The table lists the band gap and shortest interatomic distance of 10 crystals that contain oxygen, calculated with PBEsol in the unnamed code. With PBEsol, calculated band gaps tend to fall short of measured ones.

```
crystal,structure,band gap (eV),shortest distance (Å)
Al2O3,corundum,6.0,1.861
WOF4,I4,4.7,1.734
CaWO4,I4_1/a,4.1,1.793
BaSnO3,cubic perovskite,0.9,2.061
FeO,rock salt,0.0,2.123
SrCrO3,cubic perovskite,0.0,1.894
ZnPbO3,R3c,0.0,2.021
LaNiO3,R-3c,0.0,1.916
WO2,rutile,0.0,1.964
SnO,P4/nmm,0.0,2.211
```

The shortest interatomic distance ranges from 1.734 Å for WOF4 to 2.211 Å for SnO. Crystals with a larger band gap mostly have a smaller shortest interatomic distance. Against this tendency, BaSnO3 has a larger band gap than SrCrO3 (0.9 eV against 0.0 eV) and yet a larger shortest interatomic distance (2.061 Å against 1.894 Å).